Listed below are 9 crystals of three elements together with their formation energy, volume per atom and density. These quantities were computed with PBEsol, and the calculations were run in VASP 6.6.1. The mean atomic mass given in the table is not a result of the calculations. It follows directly from the chemical formula.

\begin{tabular}{lrrrr}
\hline
crystal & mean atomic mass (u) & formation energy (eV/atom) & volume per atom (Å³) & density (g/cm³) \\
\hline
Hf3TiN4 (R-3m) & 80 & -1.96 & 10.9 & 12.2 \\
Rb6Te2Se (Immm) & 94 & -1.00 & 47.3 & 3.3 \\
Y2InP3 (P-6m2) & 64 & -0.93 & 22.0 & 4.9 \\
CsCuI3 (C222\_1) & 115 & -0.87 & 36.1 & 5.3 \\
Ga5InN6 (Cm) & 46 & -0.49 & 12.0 & 6.3 \\
TiNb2Al9 (C2/m) & 40 & -0.42 & 15.6 & 4.2 \\
ScTaH2 (Pmmm) & 57 & -0.34 & 11.2 & 8.5 \\
RhSb2Se8 (P-1) & 89 & -0.16 & 23.3 & 6.3 \\
CaMg4Sc (P-6m2) & 30 & -0.02 & 25.1 & 2.0 \\
\hline
\end{tabular}

As a rule, though with some deviations, the crystals whose volume per atom is larger are those whose density is lower. CsCuI3 and TiNb2Al9 do not follow the tendency. The volume per atom is 36.1 Å³ for CsCuI3 and 15.6 Å³ for TiNb2Al9, so larger for CsCuI3, while the density of CsCuI3 (5.3 g/cm³) is higher than that of TiNb2Al9 (4.2 g/cm³). The mean atomic mass of CsCuI3 is 115 u, whereas that of TiNb2Al9 is 40 u. Because density is this mass divided by the volume per atom, the heavier atoms of CsCuI3 make it the denser crystal even though its volume per atom is larger. The highest density in the table belongs to Hf3TiN4, with 12.2 g/cm³. The lowest density is that of CaMg4Sc, with 2.0 g/cm³.